For 15 films with (11-20) faces we calculated the mean nearest-neighbour distance and surface energy with PET-OMat-S in UPET 0.3.1, and the table collects the results.

```
crystal             crystal structure    film  mean nearest-neighbour distance (Å)  surface energy (J/m²)
BaZrPI(11-20)                     R3m   6.1 Å                               2.8066                    0.4
CrSb(11-20)                 NiAs type   8.0 Å                               2.6774                    1.0
Al2In3Sb4As(11-20)                R3m   4.4 Å                               2.6643                    0.3
GaCuTe2(11-20)                   R-3m   8.1 Å                               2.6405                    0.3
GaIn3P4(11-20)                    R3m  10.2 Å                               2.4865                    0.6
GaInSbP(11-20)                   P3m1   4.2 Å                               2.4572                    0.2
Al3Ga2SbAs4(11-20)                R3m   4.1 Å                               2.4489                    0.5
HfFe2MoSb2(11-20)                 R3m   8.4 Å                               2.4403                    1.6
Sr2N(11-20)                      R-3m   5.7 Å                               2.3922                    0.5
Al3AsP2(11-20)                   P3m1   7.8 Å                               2.3645                    0.8
Zr2CS(11-20)                 P6_3/mmc   5.1 Å                               2.3283                    2.1
Ti2CS(11-20)                 P6_3/mmc   4.7 Å                               2.1644                    2.1
YNbN2(11-20)                 P6_3/mmc   4.7 Å                               2.0888                    2.0
SiGePbC(11-20)                   P3m1   5.7 Å                               2.0788                    0.8
MgAl2N2(11-20)                   R-3m   7.6 Å                               1.9309                    1.8
```

For GaInSbP(11-20) and HfFe2MoSb2(11-20) the mean nearest-neighbour distance is almost equal, 2.4572 Å versus 2.4403 Å. The surface energy is not: 0.2 J/m² versus 1.6 J/m². As a rough pattern, crystals with a larger mean nearest-neighbour distance tend to have a lower surface energy, though not every pair follows it.

One pair that breaks the pattern is CrSb(11-20) and Al3Ga2SbAs4(11-20). The mean nearest-neighbour distance of CrSb(11-20) is 2.6774 Å and that of Al3Ga2SbAs4(11-20) is 2.4489 Å, yet the surface energy of CrSb(11-20), 1.0 J/m², is higher than the 0.5 J/m² of Al3Ga2SbAs4(11-20). Comparing BaZrPI(11-20) with GaInSbP(11-20) likewise goes against the trend. With 2.8066 Å, BaZrPI(11-20) has a larger mean nearest-neighbour distance than GaInSbP(11-20) at 2.4572 Å, but BaZrPI(11-20) ends up with a surface energy of 0.4 J/m², which is higher than the 0.2 J/m² we get for GaInSbP(11-20). The 3 crystals that contain carbon have a mean surface energy of 1.7 J/m². For the rest, the mean is 0.8 J/m².